## Results for crystals of four elements: longitudinal speed of sound, elastic constant C11 and bulk modulus

The table below lists 16 crystals of four elements with their longitudinal speed of sound, elastic constant C11 and bulk modulus. All values were calculated with PET-OMAD-S in UPET 0.3.1.

| crystal | longitudinal speed of sound (km/s) | C11 (GPa) | bulk modulus (GPa) |
|---|---|---|---|
| K4ZnAsP (R3m) | 3.4 | 29 | 16.7 |
| AlAgSiSe4 (I-4) | 3.6 | 52 | 36.9 |
| ZnInBiTe (R3m) | 3.1 | 62 | 38.1 |
| Mg2ZnCd2Te5 (R3m) | 3.4 | 60 | 39.0 |
| SrAlSnH (P3m1) | 4.2 | 105 | 42.0 |
| ZnCd2HgTe4 (P-4m2) | 3.1 | 65 | 42.1 |
| Mg2Cd4Te3Se3 (P3m1) | 3.4 | 60 | 42.5 |
| CaGaSnH (P3m1) | 4.0 | 99 | 45.4 |
| MgPbTeSe (R3m) | 3.5 | 80 | 48.6 |
| ZnCu2GeTe4 (I-42m) | 3.7 | 73 | 54.0 |
| MgPb2SeS2 (P-3m1) | 3.8 | 86 | 57.6 |
| Zn2HgSe2S (I-4m2) | 3.9 | 100 | 62.3 |
| Sc2CuAgS4 (I-42m) | 4.8 | 87 | 70.4 |
| Cu2GeSnP4 (I-4) | 4.9 | 97 | 84.4 |
| SrZrB4C4 (P4/m) | 8.8 | 506 | 176.3 |
| YScAl2N4 (R-3m) | 8.8 | 391 | 203.8 |

The highest bulk modulus in the table belongs to YScAl2N4, with 203.8 GPa, and the lowest to K4ZnAsP, with 16.7 GPa. Crystals with a higher bulk modulus mostly have a higher longitudinal speed of sound as well. ZnCd2HgTe4 and AlAgSiSe4 go against this tendency. With a bulk modulus of 42.1 GPa, ZnCd2HgTe4 is above AlAgSiSe4 (36.9 GPa), while the longitudinal speed of sound of ZnCd2HgTe4, 3.1 km/s, is lower than that of AlAgSiSe4, 3.6 km/s.